I calculated the band gaps of 8 crystals of space group Imm2 with revPBE, using GPAW, and collected the results in the following table. The atomic positions and cell shapes came from an earlier relaxation with PBE. Unlike the other columns, the mean atomic mass did not come from the calculations, since it follows from the formula alone.

```
crystal     band gap (eV)  mean atomic mass (u)
BaTiSnPbO6          2.507                 60.71
GaIn2P3             0.769                 65.38
Ga3As2P             0.713                 65.00
ZnCd2TeS2           0.590                 80.32
Zn2CrTe3            0.000                 94.26
Ga5Sb4As            0.000                 91.06
ZnHg2Te3            0.000                141.56
GaIn2As3            0.000                 87.35
```

Crystals with a larger band gap tended to have a lower mean atomic mass. GaIn2P3 and Ga3As2P went against this. With 0.769 eV, GaIn2P3 had a larger band gap than Ga3As2P, which had 0.713 eV. Even so, the mean atomic mass of GaIn2P3, 65.38 u, was higher than that of Ga3As2P, 65.00 u.